We consider here 10 crystals that contain sulfur, whose volume per atom, band gap and density were computed with LDA in SIESTA and are listed in the table that follows. The mean atomic mass requires no calculation, being determined by the composition.

| crystal | structure | volume per atom (Å³) | mean atomic mass (u) | band gap (eV) | density (g/cm³) |
|---|---|---|---|---|---|
| Pt2Se3S | P2/m | 19.24 | 109.9 | 0.0 | 9.482 |
| SrPb3S4 | Pm-3m | 25.54 | 104.7 | 0.3 | 6.805 |
| ZrHfTe2S2 | Pm | 24.16 | 98.2 | 0.0 | 6.747 |
| GaAuS2 | P-6m2 | 21.85 | 82.7 | 0.0 | 6.284 |
| Mo2Sn2Se3S5 | Cm | 21.18 | 68.9 | 0.0 | 5.399 |
| CuS | zinc blende | 16.60 | 47.8 | 0.0 | 4.781 |
| Al2HgS4 | spinel | 19.04 | 54.7 | 1.6 | 4.769 |
| MgCd2S3 | P3m1 | 23.61 | 57.6 | 1.6 | 4.047 |
| MgS | NiAs type | 17.25 | 28.2 | 3.2 | 2.713 |
| Li2Be2CS | P4mm | 9.87 | 12.7 | 1.4 | 2.130 |

On the whole, crystals with a higher mean atomic mass also have a higher density, though the tendency is not without exceptions. Compare MgCd2S3 with CuS. With 57.6 u against 47.8 u, MgCd2S3 has a higher mean atomic mass, yet its density of 4.047 g/cm³ is lower than the 4.781 g/cm³ of CuS. The lower density of MgCd2S3 comes about despite its heavier atoms, because they take up more space, 23.61 Å³ per atom compared with 16.60 Å³ for CuS.

The band gaps obtained with LDA are, as a rule, smaller than those found by experiment. It is usual for LDA to give slightly too small a volume, and therefore slightly too high a density.